### The degree of spin polarisation near the Fermi level, net spin moment per atom and density of states near the Fermi level of crystals that contain nickel

The following table gathers 9 crystals that contain nickel. For each of them, the degree of spin polarisation near the Fermi level, net spin moment per atom and density of states near the Fermi level were obtained by calculation with PBEsol in the unnamed plane-wave code.

```
crystal            degree of spin polarisation (%)  net moment per atom (μB)  DOS within 0.2 eV of the Fermi level (states/eV per atom)
Fe2NiPt (Cmmm)                                  38                      1.59                                                       0.63
TiTlNi (P-62m)                                  29                      0.13                                                       0.68
Mn4Co3Ni (P4/mmm)                               60                      2.07                                                       0.87
CrNi3 (I4/mmm)                                  35                      0.28                                                       0.95
Fe4Ni3 (C2/m)                                   44                      1.66                                                       1.08
Co3Ni4Cu (P2/m)                                 72                      0.92                                                       1.08
CoNi2O3 (Immm)                                  45                      0.80                                                       1.22
CoNi8 (I4/mmm)                                  76                      0.75                                                       1.36
CoNi4Ru3 (P2/m)                                 23                      0.36                                                       1.46
```

The density of states near the Fermi level spans a range from 0.63 states/eV per atom for Fe2NiPt up to 1.46 states/eV per atom for CoNi4Ru3. Between the density of states near the Fermi level and the degree of spin polarisation near the Fermi level no clear relation can be seen in this table. The 5 crystals that contain cobalt have a mean density of states near the Fermi level of 1.20 states/eV per atom, the others one of 0.83 states/eV per atom.